Using rev-vdW-DF2 calculations run in CP2K 2026.2, the density and mean nearest-neighbour distance were determined for 19 crystals of space group P-3m1. The results are shown below. Of the quantities in the table, the mean atomic mass is the one that follows from the formula rather than from a calculation.

```json
[
  {"crystal": "HfTi3S8", "density (g/cm³)": 4.14, "mean atomic mass (u)": 48.21, "mean nearest-neighbour distance (Å)": 2.44},
  {"crystal": "Sc2Ge2Te5", "density (g/cm³)": 5.51, "mean atomic mass (u)": 97.02, "mean nearest-neighbour distance (Å)": 2.94},
  {"crystal": "Y2Ge2Te5", "density (g/cm³)": 5.59, "mean atomic mass (u)": 106.79, "mean nearest-neighbour distance (Å)": 3.02},
  {"crystal": "PtGe2Se2S4", "density (g/cm³)": 5.63, "mean atomic mass (u)": 69.61, "mean nearest-neighbour distance (Å)": 2.48},
  {"crystal": "SbTe", "density (g/cm³)": 6.15, "mean atomic mass (u)": 124.68, "mean nearest-neighbour distance (Å)": 3.08},
  {"crystal": "PtSn2Se6", "density (g/cm³)": 6.72, "mean atomic mass (u)": 100.70, "mean nearest-neighbour distance (Å)": 2.70},
  {"crystal": "Zr2TiN3", "density (g/cm³)": 6.74, "mean atomic mass (u)": 45.39, "mean nearest-neighbour distance (Å)": 2.22},
  {"crystal": "Hf2PtSe2S4", "density (g/cm³)": 7.06, "mean atomic mass (u)": 93.14, "mean nearest-neighbour distance (Å)": 2.53},
  {"crystal": "Cd2Bi2Se5", "density (g/cm³)": 7.10, "mean atomic mass (u)": 115.29, "mean nearest-neighbour distance (Å)": 2.88},
  {"crystal": "TaWS4", "density (g/cm³)": 7.27, "mean atomic mass (u)": 82.17, "mean nearest-neighbour distance (Å)": 2.45},
  {"crystal": "Ag2PtF6", "density (g/cm³)": 7.30, "mean atomic mass (u)": 58.31, "mean nearest-neighbour distance (Å)": 2.11},
  {"crystal": "PbBi4Te7", "density (g/cm³)": 7.47, "mean atomic mass (u)": 161.36, "mean nearest-neighbour distance (Å)": 3.18},
  {"crystal": "Pb2Bi2Se5", "density (g/cm³)": 7.53, "mean atomic mass (u)": 136.36, "mean nearest-neighbour distance (Å)": 3.02},
  {"crystal": "BiTe", "density (g/cm³)": 7.71, "mean atomic mass (u)": 168.29, "mean nearest-neighbour distance (Å)": 3.15},
  {"crystal": "In3Pd2", "density (g/cm³)": 8.99, "mean atomic mass (u)": 111.46, "mean nearest-neighbour distance (Å)": 2.78},
  {"crystal": "Cd3Pd2", "density (g/cm³)": 9.09, "mean atomic mass (u)": 110.01, "mean nearest-neighbour distance (Å)": 2.76},
  {"crystal": "ZrTa2C3", "density (g/cm³)": 11.62, "mean atomic mass (u)": 81.53, "mean nearest-neighbour distance (Å)": 2.25},
  {"crystal": "HfTa2C3", "density (g/cm³)": 13.94, "mean atomic mass (u)": 96.07, "mean nearest-neighbour distance (Å)": 2.24},
  {"crystal": "HfWN2", "density (g/cm³)": 15.01, "mean atomic mass (u)": 97.59, "mean nearest-neighbour distance (Å)": 2.22}
]
```

The two ends of the range in mean nearest-neighbour distance are marked by PbBi4Te7, with 3.18 Å, and by Ag2PtF6, with 2.11 Å. In these crystals, a larger mean nearest-neighbour distance generally goes along with a higher mean atomic mass. Comparing PtGe2Se2S4 with HfWN2 shows a departure from the tendency: PtGe2Se2S4 has the larger mean nearest-neighbour distance (2.48 Å versus 2.22 Å) but the lower mean atomic mass (69.61 u versus 97.59 u). Although the mean nearest-neighbour distance of Zr2TiN3 (2.22 Å) is close to that of HfTa2C3 (2.24 Å), the mean atomic mass is 45.39 u for the one and 96.07 u for the other.